Listed below are 10 crystals that contain lead. For each, the longitudinal speed of sound and minimum optical phonon frequency were calculated with SevenNet-0, using SevenNet.

| crystal | structure | longitudinal speed of sound (km/s) | min. optical phonon at Γ (cm⁻¹) |
|---|---|---|---|
| Zn2SnPbAs4 | Ama2 | 3.4 | 31.5 |
| Si3PbC4 | R3m | 6.4 | 45.3 |
| Zn2PbO4 | Cmmm | 5.0 | 65.1 |
| SrPbO3 | cubic perovskite | 5.0 | -113.2 |
| Sr2ZrPbO6 | C2/m | 5.6 | 47.4 |
| MgPbB4C4 | P2/m | 6.7 | 16.8 |
| Si3Sn6Pb | Cm | 3.5 | 37.9 |
| CsInPb2F6 | R3 | 2.1 | 37.0 |
| Nb6GaPb | Pm-3 | 5.0 | 92.3 |
| Si2PbN4 | I-42d | 6.0 | 93.8 |

The minimum optical phonon frequency ranges from -113.2 cm⁻¹ for SrPbO3 to 93.8 cm⁻¹ for Si2PbN4. These data show no clear dependence of the minimum optical phonon frequency on the longitudinal speed of sound. A mean minimum optical phonon frequency of -0.2 cm⁻¹ holds for the 3 crystals that contain oxygen. The remaining crystals give a mean of 50.7 cm⁻¹. Some phonon frequencies in the table may be negative. These are imaginary frequencies. Their presence means that the structure is unstable in the form given. Some crystals in this list exist only on paper. The calculations do not show whether they can be made.